The table below lists the maximum gap near the Fermi level, maximum atomic spin moment, distance to the site's neighbours and change in volume per atom of 6 point defects in crystals that contain aluminium. All values were calculated with LDA in VASP.

| crystal | crystal structure | defect | max. gap near the Fermi level (eV) | max. spin moment of an atom (μB) | mean distance to neighbours (Å) | change in volume (%) |
|---|---|---|---|---|---|---|
| AlN | wurtzite | Sn-doped, cell of 48 atoms | 3.3 | 0.174 | 2.1410 | 2.286 |
| Al2O3 | R-3 | Sn-doped, cell of 40 atoms | 4.1 | 0.326 | 2.1402 | 4.588 |
| GaAlN2 | P-4m2 | Si-doped, cell of 32 atoms | 1.0 | 0.197 | 2.2458 | 5.161 |
| LuAlO3 | R32 | 4.17% P | 1.7 | 0.251 | 2.3548 | 4.936 |
| ScAlO3 | R3c | Cd-doped, cell of 40 atoms | 4.2 | 0.103 | 2.1666 | 4.513 |
| Al2CdTe4 | I-4 | Sb-doped, cell of 35 atoms | 1.0 | 0.173 | 2.9841 | 1.865 |

As a rule, crystals with a larger distance to the site's neighbours have a smaller maximum gap near the Fermi level, though the rule does not hold in every case. LuAlO3 with 4.17% P does not follow this pattern. Its distance to the site's neighbours of 2.3548 Å is larger than the 2.2458 Å of Si-doped GaAlN2, yet its maximum gap near the Fermi level, 1.7 eV, is larger than that of Si-doped GaAlN2 (1.0 eV). The 3 crystals that contain oxygen have a mean maximum gap near the Fermi level of 3.3 eV, while the rest have a mean of 1.8 eV.